Calculations with PBEsol in VASP 6.6.1 gave the ionisation energy and band gap of 13 films that contain oxygen. These values are collected in the table. The crystal structures were relaxed beforehand with PBE.

<table>
<tr><th>crystal</th><th>crystal structure</th><th>film</th><th>ionisation energy (eV)</th><th>band gap (eV)</th></tr>
<tr><td>SiO2(0001)</td><td>P3_121</td><td>5.5 Å</td><td>8.323</td><td>3.417</td></tr>
<tr><td>Sc2O3(0001)</td><td>R-3c</td><td>9.6 Å</td><td>8.058</td><td>4.143</td></tr>
<tr><td>ScNbO4(001)</td><td>I4_1/a</td><td>8.0 Å</td><td>7.627</td><td>3.269</td></tr>
<tr><td>Al2O3(10-11)</td><td>R-3c</td><td>7.9 Å</td><td>7.372</td><td>3.556</td></tr>
<tr><td>LiTaO3(11-20)</td><td>R3c</td><td>10.4 Å</td><td>6.695</td><td>3.390</td></tr>
<tr><td>NbNO(110)</td><td>I4_1md</td><td>9.7 Å</td><td>6.335</td><td>1.639</td></tr>
<tr><td>TiO2(001)</td><td>I4_1/amd</td><td>7.3 Å</td><td>6.311</td><td>1.520</td></tr>
<tr><td>MgTi2O5(001)</td><td>Cmcm</td><td>10.1 Å</td><td>6.174</td><td>2.131</td></tr>
<tr><td>ZnO(10-10)</td><td>wurtzite</td><td>5.7 Å</td><td>5.924</td><td>1.274</td></tr>
<tr><td>Ta2O5(010)</td><td>Cmmm</td><td>6.6 Å</td><td>5.676</td><td>1.832</td></tr>
<tr><td>HfAl2PbO6(11-20)</td><td>P-3m1</td><td>7.0 Å</td><td>4.734</td><td>1.747</td></tr>
<tr><td>Mg2ZnO3(001)</td><td>Immm</td><td>9.1 Å</td><td>4.437</td><td>1.303</td></tr>
<tr><td>Y2O3(0001)</td><td>R-3c</td><td>7.6 Å</td><td>4.010</td><td>2.716</td></tr>
</table>

For Sc2O3(0001), the band gap is 4.143 eV. No other crystal here reaches that. At the other end stands ZnO(10-10), with 1.274 eV. The band gap tends to follow the ionisation energy. It is mostly larger where the ionisation energy is higher. TiO2(001) is an exception. Its ionisation energy is higher than that of Y2O3(0001), 6.311 eV against 4.010 eV. Yet its band gap is smaller, 1.520 eV against 2.716 eV.